**Crystals that contain oxygen: band gap and formation energy**

Here are 10 crystals that contain oxygen together with their band gap and formation energy. These values are calculated, not measured: the method is PBEsol, and the program is ABINIT. The mean atomic mass listed here follows from the formula and does not depend on the calculations.

| crystal | mean atomic mass (u) | band gap (eV) | formation energy (eV/atom) |
|---|---|---|---|
| Ba2SrTi3O9 (Cmmm) | 43 | 1.814 | −3.2313 |
| Sc3Zn2GaO8 (R-3m) | 33 | 3.015 | −2.6856 |
| ScGaO3 (Cm) | 33 | 2.945 | −2.6834 |
| Sc2GaInO6 (R-3) | 37 | 3.480 | −2.6003 |
| ZrGeO4 (R-3m) | 38 | 1.742 | −2.2453 |
| BaCaSn2O6 (Pm) | 51 | 1.020 | −2.2046 |
| SiSn3O8 (R-3) | 43 | 1.250 | −1.8136 |
| GeSnO4 (P-42_1m) | 43 | 0.931 | −1.6833 |
| AlGaCu2O4 (Pc) | 36 | 0.337 | −1.5491 |
| Y3O (P6_322) | 71 | 0.000 | −1.4588 |

The highest formation energy in the table belongs to Y3O (−1.4588 eV/atom). The lowest belongs to Ba2SrTi3O9 (−3.2313 eV/atom). Comparing the columns, crystals with a larger band gap mostly have a lower formation energy. An exception appears with Sc2GaInO6 and Ba2SrTi3O9. Although Sc2GaInO6 has the larger band gap (3.480 eV against 1.814 eV), its formation energy of −2.6003 eV/atom is higher than the −3.2313 eV/atom of Ba2SrTi3O9. The mean formation energy is −2.6564 eV/atom for the 3 crystals that contain scandium and −2.0266 eV/atom for those that do not.

Measured band gaps are usually larger than those calculated with PBEsol.